**Calculated minimum direct gap, electron affinity and ionisation energy of films with (100) faces**

The table below lists the minimum direct gap, electron affinity and ionisation energy of 9 films with (100) faces, as calculated with HSE06@PBE in GPAW. The geometries were taken from an earlier relaxation carried out with r2SCAN.

| crystal | crystal structure | film | minimum direct gap (eV) | electron affinity (eV) | ionisation energy (eV) |
|---|---|---|---|---|---|
| Sr4MgZnN4(100) | Cmmm | 5.4 Å | 1.2 | 2.6 | 3.714 |
| SiGe3(100) | C2/m | 6.5 Å, H-capped | 1.8 | 3.2 | 4.972 |
| Si3Sn(100) | Pmn2_1 | 8.1 Å, H-capped | 1.7 | 3.3 | 5.006 |
| Mg2SeS(100) | Pmmn | 9.4 Å | 2.1 | 3.5 | 5.552 |
| InCl(100) | Cmcm | 6.4 Å | 2.6 | 3.2 | 5.706 |
| Cd3Se2S(100) | I-4m2 | 4.3 Å | 2.7 | 3.6 | 6.322 |
| ZnO(100) | P4_2/mnm | 5.5 Å | 3.3 | 3.6 | 6.860 |
| Zn2CdS3(100) | Cmc2_1 | 5.9 Å | 3.7 | 3.5 | 7.176 |
| SiGeO4(100) | Cmmm | 9.1 Å | 4.6 | 4.6 | 9.185 |

The ionisation energy and the electron affinity are seen to rise together in most cases, so that crystals with a higher ionisation energy tend to show a larger electron affinity. If Zn2CdS3(100) is compared with Cd3Se2S(100), the tendency is seen to be reversed. The ionisation energy of Zn2CdS3(100) (7.176 eV) is higher than that of Cd3Se2S(100) (6.322 eV), whereas its electron affinity (3.5 eV) is smaller than that of Cd3Se2S(100) (3.6 eV). At one end of the range lies SiGeO4(100), whose electron affinity of 4.6 eV is the largest in the table. At the other end lies Sr4MgZnN4(100), with 2.6 eV.